### Computed degree of spin polarisation near the Fermi level and net spin moment per atom in a set of crystals that contain manganese

Calculations with LDA in GPAW gave the degree of spin polarisation near the Fermi level and net spin moment per atom of 7 crystals that contain manganese, which are collected in the table. Before these calculations, the structures were relaxed with PBE, which is not the method used here.

```json
[
  {"crystal": "Mn3GaN", "structure": "Pm-3m", "degree of spin polarisation (%)": 25.7, "net moment per atom (μB)": 0.6},
  {"crystal": "MnZnAlCu", "structure": "P4mm", "degree of spin polarisation (%)": 23.7, "net moment per atom (μB)": 0.6},
  {"crystal": "Mn2FeSn", "structure": "Heusler", "degree of spin polarisation (%)": 6.2, "net moment per atom (μB)": 2.0},
  {"crystal": "MnPd3", "structure": "Cu3Au type", "degree of spin polarisation (%)": 0.9, "net moment per atom (μB)": 1.1},
  {"crystal": "MnCoPt", "structure": "P3m1", "degree of spin polarisation (%)": 14.6, "net moment per atom (μB)": 1.6},
  {"crystal": "Cs2MnTlF6", "structure": "Fm-3m", "degree of spin polarisation (%)": 100.0, "net moment per atom (μB)": 0.4},
  {"crystal": "Mn6GaSn", "structure": "P-6m2", "degree of spin polarisation (%)": 49.2, "net moment per atom (μB)": 1.0}
]
```

As a tendency, the crystals whose degree of spin polarisation near the Fermi level is higher show a smaller net spin moment per atom. Compared with MnZnAlCu, Mn6GaSn has a higher degree of spin polarisation near the Fermi level, 49.2 % against 23.7 %. Its net spin moment per atom, however, is larger: 1.0 μB against 0.6 μB. Among these crystals the net spin moment per atom is largest for Mn2FeSn (2.0 μB) and smallest for Cs2MnTlF6 (0.4 μB).